## Poisson's ratio and longitudinal speed of sound of crystals that contain zirconium

Below are Poisson's ratio and longitudinal speed of sound of 17 crystals that contain zirconium. We calculated them with VASP 6.6.1 at the PBEsol level.

```
crystal	Poisson's ratio	longitudinal speed of sound (km/s)
Zr2GaSb3 (P-4m2)	0.2163	5.02
Zr2CO (P4/mmm)	0.2536	7.69
Zr3VC4 (Pm-3m)	0.2138	8.52
ZrTiPd2Sn2 (P-4m2)	0.3116	5.07
CaZr2PbO6 (Amm2)	0.2896	5.63
ZrHfSe4 (P2_1/m)	0.2961	3.99
Li2ZrN2 (P-3m1)	0.1685	8.23
ScZr3N4 (Pm-3m)	0.2348	8.48
MgZr2As3Cl (P4/mmm)	0.2802	5.32
Zr2HfB6 (R-3m)	0.1368	8.59
Zr2SiGeO8 (I-4m2)	0.3104	8.17
Zr3Al3NiCu2 (P-62m)	0.2676	6.16
ZrW (Cmmm)	0.3741	4.41
Zr2HfC3 (I4/mmm)	0.2072	7.39
ZrRu (CsCl type)	0.3130	5.75
SrZrO2 (R3m)	0.2986	5.12
Zr2TaP3 (I4/mmm)	0.2753	6.12
```

The highest Poisson's ratio in the table belongs to ZrW, at 0.3741. The lowest belongs to Zr2HfB6, at 0.1368. Where the longitudinal speed of sound is higher, the Poisson's ratio is usually lower. Zr2SiGeO8 breaks the pattern when set beside Zr2GaSb3. Its longitudinal speed of sound is higher (8.17 km/s against 5.02 km/s). Its Poisson's ratio, however, is higher (0.3104 against 0.2163). 3 crystals in the table contain hafnium. Their mean Poisson's ratio is 0.2134, compared with 0.2720 for the remaining ones.